**Calculated minimum direct gaps: crystals that contain aluminium**

Calculations with PBEsol in SIESTA 5.4.2 gave minimum direct gaps for 11 crystals that contain aluminium. The table collects the results. The structures used here come from an earlier relaxation with PBE. Unlike the other columns, the mean atomic mass follows directly from the formula.

```json
[
  {"crystal": "GaAlAs2 (Pmn2_1)", "minimum direct gap (eV)": 0.945, "mean atomic mass (u)": 61.64},
  {"crystal": "Al5As4P (I-4m2)", "minimum direct gap (eV)": 1.528, "mean atomic mass (u)": 46.56},
  {"crystal": "YAlGaN3 (Imm2)", "minimum direct gap (eV)": 1.324, "mean atomic mass (u)": 37.94},
  {"crystal": "ScAl2Ga4InN8 (I-4m2)", "minimum direct gap (eV)": 1.732, "mean atomic mass (u)": 37.79},
  {"crystal": "AlGa2InO6 (Cm)", "minimum direct gap (eV)": 1.967, "mean atomic mass (u)": 37.72},
  {"crystal": "Sc3AlInN5 (R3m)", "minimum direct gap (eV)": 1.599, "mean atomic mass (u)": 34.67},
  {"crystal": "YAlO3 (cubic perovskite)", "minimum direct gap (eV)": 3.394, "mean atomic mass (u)": 32.78},
  {"crystal": "GaAlN2 (Pmn2_1)", "minimum direct gap (eV)": 2.791, "mean atomic mass (u)": 31.18},
  {"crystal": "YAl3O6 (C2/m)", "minimum direct gap (eV)": 4.338, "mean atomic mass (u)": 26.58},
  {"crystal": "ScAlO3 (C2/m)", "minimum direct gap (eV)": 3.970, "mean atomic mass (u)": 23.99},
  {"crystal": "AlBN2 (Cm)", "minimum direct gap (eV)": 3.350, "mean atomic mass (u)": 16.45}
]
```

The minimum direct gap and the mean atomic mass tend to move in opposite directions in this table. Compare YAl3O6 with AlBN2. The minimum direct gap of YAl3O6 is larger: 4.338 eV against 3.350 eV. The mean atomic mass of YAl3O6 is higher: 26.58 u against 16.45 u. Of the crystals in the table, YAl3O6 has the largest minimum direct gap, at 4.338 eV. The smallest minimum direct gap belongs to GaAlAs2, at 0.945 eV.

Whether these crystals can all be made is not shown by such calculations. Some are purely hypothetical.